In the table that follows, each of 13 sheets that contain tin is listed with its band gap, electron affinity and ionisation energy, as calculated in SIESTA 5.4.2 with LDA. The crystal structures used here had been relaxed beforehand with another method, PBE+D3(BJ).

| crystal | form | band gap (eV) | electron affinity (eV) | ionisation energy (eV) |
|---|---|---|---|---|
| HfSn2Se6 | single layer | 0.22 | 5.859 | 6.075 |
| SnS2 | 3 layers | 1.29 | 5.457 | 6.750 |
| GeSn3Se7S | single layer | 0.44 | 5.670 | 6.106 |
| TiSnSe4 | 2 layers | 0.00 | 5.626 | 5.745 |
| SnSe2 | 5 layers | 0.41 | 5.593 | 6.006 |
| PtSnSe2S2 | 2 layers | 0.47 | 5.049 | 5.514 |
| Hf2TiSnS8 | single layer | 0.49 | 5.879 | 6.373 |
| GeSn2Se6 | 3 layers | 0.31 | 5.779 | 6.094 |
| Sn2PbO3 | 2 layers | 0.99 | 3.181 | 4.168 |
| Pt4SnSe10 | single layer | 0.96 | 4.757 | 5.714 |
| ZrSnSe3S | single layer | 0.70 | 5.486 | 6.186 |
| ZrHfSnSe6 | 2 layers | 0.24 | 5.775 | 6.013 |
| Sn2SeS3 | 2 layers | 0.86 | 5.447 | 6.305 |

The band gap ranges from 0.00 eV for TiSnSe4 up to 1.29 eV for SnS2. If we order the crystals by band gap, the electron affinity mostly decreases along the list, so a larger band gap tends to come with a smaller electron affinity. Hf2TiSnS8 and TiSnSe4 go against this tendency. Hf2TiSnS8 has the larger band gap (0.49 eV against 0.00 eV), yet its electron affinity is larger: 5.879 eV against 5.626 eV.